Below are 6 crystals that contain cobalt. Their density of states near the Fermi level and elastic constant C13 come from LDA calculations carried out in GPAW.

| crystal | DOS within 0.2 eV of the Fermi level (states/eV per atom) | C13 (GPa) |
|---|---|---|
| Al2CoIr (P4/mmm) | 0.35 | 165 |
| CoRuSi2 (P4/mmm) | 0.44 | 176 |
| Al2CoCu (P4/mmm) | 0.46 | 148 |
| Al2CoRu (P4/mmm) | 0.58 | 155 |
| CoBi (NiAs type) | 0.76 | 101 |
| NbCo2Rh (P4/mmm) | 0.85 | 203 |

Of all entries, NbCo2Rh has the highest elastic constant C13 (203 GPa) and CoBi has the lowest (101 GPa). No clear link between density of states near the Fermi level and elastic constant C13 can be seen in these values.